## Crystals that contain silicon: calculated minimum direct gaps

We calculated the minimum direct gaps of 15 crystals that contain silicon with r2SCAN, using GPAW, and collect the results in the table below. Prior to these calculations, the crystal structures were relaxed with PBEsol. The mean atomic mass is determined by the composition and is therefore not an outcome of the calculations. Whether all of these crystals can actually be made is not something these calculations can show, and some are known only on paper.

```
crystal             mean atomic mass (u)  minimum direct gap (eV)
SiO2 (P2_13)                          20                     6.36
SiO2 (rutile)                         20                     6.44
SiCO4 (F-43m)                         17                     6.31
SiPbC2 (P6_3mc)                       65                     1.07
Ca2Si2AsP2Br3 (Cm)                    51                     0.19
GeSiC2 (P6_3mc)                       31                     4.08
MgSiAs2 (Pna2_1)                      51                     1.96
Mg4HfSiO8 (F-43m)                     31                     5.29
Mg2SiGeO6 (Cc)                        25                     4.48
Si2GeC3 (P3m1)                        27                     3.53
HfSi2GeO8 (Cmm2)                      36                     3.36
Si7PbC8 (P3m1)                        31                     1.03
MgSiSb2 (Pna2_1)                      74                     1.29
Ca2Si2AsP2Cl3 (Cm)                    38                     0.19
Si7Ge (Amm2)                          34                     0.84
```

The mean minimum direct gap is 5.37 eV among the 6 crystals that contain oxygen and 1.58 eV among the remaining ones. For the majority of entries, a crystal whose mean atomic mass is higher than that of another has a smaller minimum direct gap. Comparing MgSiSb2 and Ca2Si2AsP2Cl3 shows a deviation from this behaviour, since MgSiSb2 combines a higher mean atomic mass (74 u against 38 u) with a minimum direct gap that is larger (1.29 eV against 0.19 eV). A further exception concerns MgSiAs2 and Si7Ge: MgSiAs2 has the higher mean atomic mass (51 u against 34 u), yet its minimum direct gap of 1.96 eV is larger than the 0.84 eV found for Si7Ge.